For 15 crystals of space group R3m, mean nearest-neighbour distance, formation energy and density were calculated with PBE using VASP. The results are tabulated below. The densities here are probably slightly too low, as PBE usually gives slightly larger volumes than measured.

```
crystal,mean nearest-neighbour distance (Å),formation energy (eV/atom),density (g/cm³)
NaSiNO,1.7916,-0.582,1.95
Mg3Cu4O7,1.9674,-1.368,4.38
Zn3CdO4,2.0155,-1.290,5.75
Ta4C3,2.2019,-0.613,14.49
HfTiCN,2.2076,-1.362,9.48
Cu2PBr,2.2813,-0.021,4.90
Zn3CdS4,2.3769,-0.739,4.20
MgCd4S5,2.5368,-0.788,4.12
Ta4Si3,2.5486,0.066,10.97
In5As2P3,2.6046,-0.229,4.90
AlIn6Sb3As4,2.6973,-0.176,5.18
ZnIn3Pt2,2.7164,-0.425,10.28
Hf4Ge3Sn,2.7345,-0.410,10.21
ZnSnBi2,2.8298,0.069,6.97
SiSn5Pb4,2.8631,0.184,6.41
```

The highest formation energy is found for SiSn5Pb4 and the lowest formation energy for Mg3Cu4O7, at 0.184 eV/atom and −1.368 eV/atom. The mean nearest-neighbour distance and the formation energy largely follow each other: a larger mean nearest-neighbour distance usually comes with a higher formation energy. HfTiCN departs from this. Its mean nearest-neighbour distance is larger than that of NaSiNO (2.2076 Å against 1.7916 Å), yet its formation energy is lower (−1.362 eV/atom against −0.582 eV/atom). ZnIn3Pt2 is a further exception: its mean nearest-neighbour distance is larger than that of Cu2PBr (2.7164 Å against 2.2813 Å), yet its formation energy is lower (−0.425 eV/atom against −0.021 eV/atom). With almost equal mean nearest-neighbour distance, 2.5368 Å for MgCd4S5 and 2.5486 Å for Ta4Si3, the two differ clearly in formation energy: −0.788 eV/atom against 0.066 eV/atom. Of the crystals listed, 3 contain oxygen. Their mean formation energy is −1.080 eV/atom, compared with −0.370 eV/atom for the others.